# Table of defect formation energy and outward shift of the neighbours: point defects in crystals that contain silver

The following 8 point defects in crystals that contain silver were calculated with r2SCAN+D4 in the unnamed code, and the table reports their defect formation energy and outward shift of the neighbours.

```
crystal    crystal structure                                                       defect  defect formation energy (eV)  mean outward shift of neighbours (Å)
Ca2In8Ag              P4/mmm                                 Ag vacancy, cell of 43 atoms                           0.3                                 −0.16
AlCuAg                  Imm2                          Al-on-Cu antisite, cell of 27 atoms                           0.5                                  0.02
Ag2O                   Pn-3m                                 Ag vacancy, cell of 23 atoms                           0.8                                 −0.32
LiAg                    P3m1                   Ag vacancy (site 2 of 2), cell of 35 atoms                           1.0                                 −0.04
In3Cu8Ag                 R3m  In vacancy (next to 3 Ag, 12 Cu and 1 In), cell of 35 atoms                           1.9                                 −0.05
Cu2AgAsS4              I-42m                           S-on-As antisite, cell of 40 atoms                           2.2                                  0.04
AgInTe2                P-4m2                                 Te vacancy, cell of 31 atoms                           2.2                                  0.02
LaAgO2              P6_3/mmc                                 Ag vacancy, cell of 31 atoms                           2.2                                  0.17
```

There is a general tendency for the outward shift of the neighbours to increase along with the defect formation energy, with some departures from it. A case that does not fit is the comparison of the In vacancy in In3Cu8Ag (defect formation energy 1.9 eV, outward shift of the neighbours −0.05 Å) with the Al-on-Cu antisite in AlCuAg (defect formation energy 0.5 eV, outward shift of the neighbours 0.02 Å), where the higher defect formation energy is accompanied by a smaller outward shift of the neighbours. Only neutral defects are treated, and the energies assume that atoms are exchanged with the pure elements.